The table listed the density of states near the Fermi level, distance to the site's neighbours and change in volume per atom of 11 point defects in crystals that contain tin, calculated with PBE in VASP 6.6.1.

| crystal | crystal structure | defect | DOS within 0.4 eV of the Fermi level (states/eV per atom) | mean distance to neighbours (Å) | change in volume (%) |
|---|---|---|---|---|---|
| Si2Ge2Sn | R3m | 8.33% Ga | 0.10 | 2.4741 | -0.210 |
| SiSn | R3m | 25% P | 0.20 | 2.6322 | 6.579 |
| CuAu5Sn6 | R-3 | 20% Zn | 0.38 | 2.8481 | -0.922 |
| InAg5Sn2 | Pmm2 | 25% Ga | 0.31 | 2.9825 | -2.236 |
| Mg6CuSn | Amm2 | 8.33% In | 0.39 | 3.2355 | 1.761 |
| CuAg2Sn | Pmm2 | 25% As | 0.27 | 2.8973 | -1.568 |
| Si3GeSnC3 | Cm | 16.7% P | 0.14 | 1.8738 | -0.135 |
| SnGeSiC | P3m1 | 25% N | 0.17 | 1.8339 | 0.885 |
| Ti2SnC | P6_3/mmc | Sb-doped, cell of 32 atoms | 0.51 | 3.0691 | -0.027 |
| Au4SnBi | R3 | Pb-doped, cell of 24 atoms | 0.35 | 3.3862 | -0.013 |
| Si2GeSnC2 | P3m1 | 12.5% N | 0.19 | 1.8085 | -0.160 |

The table showed a tendency for crystals of larger distance to the site's neighbours to have a higher density of states near the Fermi level. An exception was Si2Ge2Sn with 8.33% Ga: its distance to the site's neighbours of 2.4741 Å was larger than the 1.8085 Å of Si2GeSnC2 with 12.5% N, yet its density of states near the Fermi level, 0.10 states/eV per atom, was lower than that of Si2GeSnC2 with 12.5% N, 0.19 states/eV per atom. Averaged over the 4 crystals that contain germanium, the distance to the site's neighbours was 1.9976 Å, and over the rest 3.0073 Å.